PBE calculations performed in FLEUR provide the minimum direct gaps of the 11 crystals of three elements collected here. The crystal structures used here had previously been relaxed with rev-vdW-DF2. Unlike the other columns, the mean atomic mass is determined by the formula alone and was not calculated.

| crystal | structure | mean atomic mass (u) | minimum direct gap (eV) |
|---|---|---|---|
| Sc2Ge2O5 | P-3m1 | 35.0 | 1.0 |
| In2Ge2O5 | P-3m1 | 50.5 | 0.4 |
| GeSnO2 | P4/nmm | 55.8 | 2.0 |
| GaSBr | Pmmn | 60.6 | 1.5 |
| MgZnBr4 | P2/m | 68.2 | 3.3 |
| Ge8Se7S | Pm | 72.9 | 0.9 |
| ZnCdBr4 | P2/m | 82.9 | 3.0 |
| GeSnSe2 | P2_1/m | 87.3 | 0.8 |
| Ge3SnI8 | P-6m2 | 112.6 | 1.9 |
| Mo4Te7Se | P3m1 | 113.0 | 0.6 |
| GeBi2Te4 | R-3m | 143.0 | 0.5 |

No clear relation between mean atomic mass and minimum direct gap is apparent in this table. Among these crystals, MgZnBr4 has the largest minimum direct gap (3.3 eV) and In2Ge2O5 the smallest minimum direct gap (0.4 eV).